This table covers 7 crystals that contain scandium. Their volume per atom, density of states near the Fermi level and formation energy were calculated in VASP at the PBEsol level.

\begin{tabular}{lrrr}
\hline
crystal & volume per atom (Å³) & DOS within 0.2 eV of the Fermi level (states/eV per atom) & formation energy (eV/atom) \\
\hline
KScRu2O6 (I-42m) & 11.20 & 0.627 & -1.6648 \\
ScNi5 (P6/mmm) & 12.33 & 1.038 & -0.2864 \\
La2ScTiO6 (P4/mmm) & 12.50 & 0.396 & -3.3716 \\
Sc2V2CuPd (P4/mmm) & 15.86 & 0.841 & -0.0082 \\
ScZrIr4 (F-43m) & 16.46 & 0.680 & -0.7138 \\
LaScIr4 (F-43m) & 17.60 & 0.623 & -0.6529 \\
CsScBr3 (P6\_3/mmc) & 31.59 & 0.446 & -1.8520 \\
\hline
\end{tabular}

On the whole, entries whose formation energy is higher also show a higher density of states near the Fermi level. Sc2V2CuPd runs against this trend: its formation energy is higher than that of ScNi5 (-0.0082 eV/atom against -0.2864 eV/atom), yet its density of states near the Fermi level, at 0.841 states/eV per atom, is lower than the 1.038 states/eV per atom of ScNi5. Of all entries, ScNi5 has the highest density of states near the Fermi level, at 1.038 states/eV per atom, and La2ScTiO6 the lowest, at 0.396 states/eV per atom.